### Volume per atom and density computed for crystals with the zinc-blende structure that contain phosphorus

What follows are calculated volume per atom and density for 11 crystals with the zinc-blende structure that contain phosphorus. I did the calculations in the unnamed plane-wave code at the PBE level. Unlike the other columns, the mean atomic mass needs no calculation. The formula determines it.

```
crystal  volume per atom (Å³)  density (g/cm³)  mean atomic mass (u)
TaP                      21.6             8.13                 106.0
BiP                      34.4             5.80                 120.0
NbP                      21.8             4.72                  61.9
CdP                      25.8             4.62                  71.7
InP                      26.5             4.58                  72.9
GaP                      20.9             4.01                  50.3
SbP                      31.7             4.00                  76.4
YP                       31.1             3.20                  59.9
TiP                      21.4             3.06                  39.4
BP                       11.8             2.95                  20.9
AlP                      20.9             2.30                  29.0
```

Where the mean atomic mass is higher, the volume per atom is mostly larger as well. Compare TaP with YP. The mean atomic mass of TaP is 106.0 u, that of YP 59.9 u, but the volume per atom of TaP, 21.6 Å³, is smaller than that of YP, 31.1 Å³. The volume per atom ranges from 11.8 Å³ for BP up to 34.4 Å³ for BiP.